The values in the table were obtained from r2SCAN calculations in VASP and cover the c-axis lattice thermal conductivity at 300 K and mean nearest-neighbour distance of 8 crystals that contain hafnium.

\begin{tabular}{lrrr}
\hline
crystal & structure & c-axis lattice thermal conductivity at 300 K (W/(m K)) & mean nearest-neighbour distance (Å) \\
\hline
HfGeO4 & I4\_1/a & 10 & 1.83 \\
Hf2N2O & I4/mmm & 20 & 2.02 \\
ZrHfO4 & I4\_1/a & 3 & 2.05 \\
HfO2 & P4\_2/nmc & 4 & 2.05 \\
ZrHf3O8 & I-42m & 3 & 2.05 \\
Zr3HfO8 & I-42m & 3 & 2.06 \\
Li2HfN2 & P-3m1 & 8 & 2.10 \\
MgHfN2 & R-3m & 14 & 2.21 \\
\hline
\end{tabular}

The mean nearest-neighbour distance did not follow the c-axis lattice thermal conductivity at 300 K in any clear way across these crystals. Averaged over the 3 crystals that contain nitrogen, the c-axis lattice thermal conductivity at 300 K was 14 W/(m K). For the other crystals, the mean was 5 W/(m K).